# Calculated band gap, volume per atom, formation energy and density of crystals that contain arsenic

Here are 13 crystals that contain arsenic with their band gap, volume per atom, formation energy and density, all calculated with r2SCAN in the unnamed plane-wave code.

| crystal | structure | band gap (eV) | volume per atom (Å³) | formation energy (eV/atom) | density (g/cm³) |
|---|---|---|---|---|---|
| Al6AsN5 | Cm | 0.3 | 12.012 | -1.198 | 3.5 |
| Sn2As2O7 | Fd-3m | 2.7 | 12.219 | -1.148 | 6.2 |
| La3Pd3As4 | I-43d | 0.0 | 22.392 | -1.129 | 7.7 |
| Al4CoAs4Se | R3m | 0.6 | 22.675 | -0.552 | 4.0 |
| Al3Ga2InAs6 | P1 | 1.5 | 23.679 | -0.525 | 4.6 |
| NbMoAs4 | P2/m | 0.0 | 17.596 | -0.438 | 7.7 |
| Al3B3AsN5 | Amm2 | 0.0 | 11.514 | -0.405 | 3.1 |
| AlGa2As2N | Pm | 0.0 | 18.189 | -0.386 | 5.0 |
| Ga2In2As3N | R3m | 0.0 | 22.183 | -0.216 | 5.7 |
| GaIn2As2N | I-4m2 | 0.0 | 21.756 | -0.170 | 5.9 |
| MgGa2As2 | Cmmm | 0.0 | 20.506 | 0.149 | 5.1 |
| GaB5Sb5As | Cm | 0.0 | 18.835 | 0.282 | 5.9 |
| Ru3As | Pm-3n | 0.0 | 14.168 | 0.565 | 11.1 |

The formation energy is highest for Ru3As, at 0.565 eV/atom, and lowest for Al6AsN5, at -1.198 eV/atom. I see a tendency for the band gap to be smaller in crystals whose formation energy is higher. Al3Ga2InAs6 and Al6AsN5 go against this: Al3Ga2InAs6 has the higher formation energy (-0.525 eV/atom against -1.198 eV/atom), yet its band gap is larger, 1.5 eV against 0.3 eV. The formation energy hardly separates Sn2As2O7 (-1.148 eV/atom) from La3Pd3As4 (-1.129 eV/atom), while the band gap does: 2.7 eV for Sn2As2O7, 0.0 eV for La3Pd3As4.